Calculated values of formation energy, density and volume per atom for crystals of space group Amm2

For 8 crystals of space group Amm2, I calculated the formation energy, density and volume per atom with PBEsol as implemented in the unnamed plane-wave code. The results are collected in the following table. Note on the mean atomic mass: it follows from the formula and does not depend on the calculations.

| crystal | mean atomic mass (u) | formation energy (eV/atom) | density (g/cm³) | volume per atom (Å³) |
|---|---|---|---|---|
| Ni2CuAu3Sn2 | 126.16 | -0.020 | 12.9 | 16.3 |
| Ti3WGe8 | 75.71 | -0.189 | 7.9 | 15.9 |
| TaNbAl6 | 54.47 | -0.378 | 5.8 | 15.6 |
| ZrTa2NbSi8 | 64.23 | -0.488 | 7.1 | 15.1 |
| MgHgH3F | 41.15 | -0.551 | 5.7 | 11.9 |
| MgCdH3F | 26.46 | -0.712 | 3.8 | 11.4 |
| MgZnH3F | 18.62 | -0.736 | 3.1 | 9.8 |
| La2AuPt3Sn4 | 153.49 | -0.785 | 11.2 | 22.7 |

There is a general tendency for the mean atomic mass to be higher when the volume per atom is larger. For TaNbAl6 and ZrTa2NbSi8, the trend is reversed: TaNbAl6 has the larger volume per atom of the two (15.6 Å³ and 15.1 Å³), but the mean atomic mass of TaNbAl6 (54.47 u) is lower than that of ZrTa2NbSi8 (64.23 u).